Data set on point defects in crystals that contain arsenic: substitution energy and maximum atomic spin moment

Listed below are 6 point defects in crystals that contain arsenic and their substitution energy and maximum atomic spin moment, each computed in VASP with PBEsol.

| crystal | crystal structure | defect | substitution energy (eV) | max. spin moment of an atom (μB) |
|---|---|---|---|---|
| CdAs2O6 | P-31m | Si-doped, cell of 27 atoms | −2.39 | 0.1 |
| As2S3 | – | Cl-doped, sheet, cell of 20 atoms | 0.04 | 0.3 |
| AsI3 | – | Ge-doped, sheet, cell of 32 atoms | 0.16 | 0.2 |
| RuAs2 | Pnnm | Mn-doped, cell of 24 atoms | 0.63 | 1.2 |
| AlGa5Sb3As3 | R3 | Fe-doped, cell of 24 atoms | 1.71 | 2.8 |
| SrMn2As2 | P-3m1 | Al-doped, cell of 30 atoms | 2.44 | 2.9 |

The lowest substitution energy was calculated for Si-doped CdAs2O6, −2.39 eV, whereas Al-doped SrMn2As2 reaches the highest substitution energy in the set, 2.44 eV. The maximum atomic spin moments roughly follow the substitution energies, with the larger maximum atomic spin moments found mostly among the crystals of higher substitution energy. This does not hold for Ge-doped AsI3 compared with Cl-doped As2S3. With a higher substitution energy, 0.16 eV versus 0.04 eV, Ge-doped AsI3 nonetheless has a smaller maximum atomic spin moment, 0.2 μB versus 0.3 μB.

All defects are taken as neutral. Their energies are given for exchange of atoms with the pure elements.